**Volume per atom, density and Fermi velocity calculated for crystals of space group I4mm**

Calculated values of the volume per atom, density and Fermi velocity for 8 crystals of space group I4mm are summarized below. The calculations used PBE as implemented in SIESTA. Unlike the other columns, the mean atomic mass is fixed by the formula and was not calculated.

\begin{tabular}{lrrrr}
\hline
crystal & volume per atom (Å³) & mean atomic mass (u) & density (g/cm³) & mean Fermi velocity (×10⁵ m/s) \\
\hline
AlNiCu & 12.2 & 49.7 & 6.7 & 6.22 \\
MoSiC & 11.9 & 45.3 & 6.3 & 4.56 \\
AlCuRu & 13.4 & 63.9 & 7.9 & 2.92 \\
TiNiCu & 13.0 & 56.7 & 7.3 & 3.49 \\
CuAgSn & 18.2 & 96.7 & 8.8 & 9.82 \\
TiAlCu & 14.7 & 46.1 & 5.2 & 2.95 \\
TaSiGe & 15.7 & 93.9 & 9.9 & 7.84 \\
AlCuSn & 18.5 & 69.7 & 6.3 & 11.64 \\
\hline
\end{tabular}

Crystals with a higher mean atomic mass tend to have a larger volume per atom as well, although the trend is not strict. Compared with TiAlCu, TiNiCu has a higher mean atomic mass (56.7 u versus 46.1 u) but a volume per atom that is smaller (13.0 Å³ versus 14.7 Å³), contrary to the general tendency.